Calculated work function and density of states near the Fermi level for films that contain tungsten

For this report, 9 films that contain tungsten were studied. Their work function and density of states near the Fermi level, as calculated with LDA in SIESTA, are shown in the table. A separate method, PBE, was used to relax the crystal structures before these calculations were made.

| crystal | crystal structure | film | work function (eV) | DOS within 0.2 eV of the Fermi level (states/eV per atom) |
|---|---|---|---|---|
| NbWMo(100) | Fmm2 | 4.8 Å | 3.553 | 1.45 |
| WMo3(0001) | R-3m | 3.7 Å | 3.934 | 1.42 |
| WPb2(0001) | P6_222 | 12.7 Å | 4.253 | 0.80 |
| TaWN2(11-20) | P-6m2 | 7.3 Å | 4.528 | 0.46 |
| PdW2Si2Ge(010) | – | 8 Å, Pd at the surface | 4.594 | 0.56 |
| W5Mo(010) | Cmmm | 6.8 Å | 4.851 | 0.96 |
| PtW2Si2Ge(010) | – | 8 Å, Pt at the surface | 4.863 | 0.68 |
| TaWO4(010) | Cmmm | 7.1 Å | 5.557 | 0.46 |
| IrWO4(001) | P2_1/c | 7.8 Å | 5.684 | 0.47 |

When the crystals are compared, those with a higher density of states near the Fermi level usually show a smaller work function, though there may be exceptions. PtW2Si2Ge(010) and TaWN2(11-20) go against this tendency. PtW2Si2Ge(010) has the higher density of states near the Fermi level of the two (0.68 states/eV per atom against 0.46 states/eV per atom), but its work function (4.863 eV) is larger than that of TaWN2(11-20) (4.528 eV). If the table is split, the 3 crystals that contain molybdenum give a mean work function of 4.113 eV, and the remaining crystals give 4.913 eV.